Computed values for crystals of three elements: volume per atom, formation energy and maximum atomic spin moment

With PBE in VASP 6.6.1, the volume per atom, formation energy and maximum atomic spin moment were calculated for 11 crystals of three elements. The results are listed in the table. The mean atomic mass is fixed by the formula. It is not obtained from the calculations.

| crystal | structure | volume per atom (Å³) | formation energy (eV/atom) | mean atomic mass (u) | max. spin moment of an atom (μB) |
|---|---|---|---|---|---|
| Zr4In5Ni2 | P2/m | 20.62 | -0.38 | 96.03 | 0.0 |
| Ba3Co4Ge16 | I4/mmm | 20.07 | -0.27 | 78.69 | 0.0 |
| Zr3HfCo2 | Fd-3m | 18.53 | -0.23 | 95.00 | 0.0 |
| Cr3AuGe6 | C2/m | 17.46 | 0.16 | 78.87 | 2.7 |
| Mn5Ge4Sn3 | I4mm | 17.16 | 0.05 | 76.78 | 2.4 |
| ZrVFe | Amm2 | 15.31 | -0.20 | 66.00 | 1.4 |
| La5Fe2Co17 | R-3m | 15.07 | -0.03 | 75.34 | 2.6 |
| Ta6Fe16Si7 | Fm-3m | 12.09 | -0.47 | 75.03 | 0.0 |
| TaFe9W2 | R-3m | 11.94 | 0.04 | 87.60 | 1.0 |
| Cr3Ga2C | P4_132 | 11.59 | 0.00 | 51.24 | 1.2 |
| AlCo3B2 | P6_422 | 9.53 | -0.32 | 37.57 | 0.3 |

At the top of the range in formation energy stands Cr3AuGe6, with 0.16 eV/atom. At the bottom stands Ta6Fe16Si7, with -0.47 eV/atom. Crystals with a higher formation energy mostly have a larger maximum atomic spin moment as well. This is a tendency, not a strict rule. Zr3HfCo2 is an exception. Its formation energy is higher than that of AlCo3B2 (-0.23 eV/atom against -0.32 eV/atom). Yet its maximum atomic spin moment, 0.0 μB, is smaller than that of AlCo3B2, 0.3 μB. TaFe9W2 and ZrVFe also go against the tendency. TaFe9W2 has the higher formation energy (0.04 eV/atom against -0.20 eV/atom). Yet its maximum atomic spin moment is smaller than that of ZrVFe: 1.0 μB against 1.4 μB. If only the 3 crystals that contain germanium are taken, the mean formation energy is -0.02 eV/atom. For the others, the mean is -0.20 eV/atom.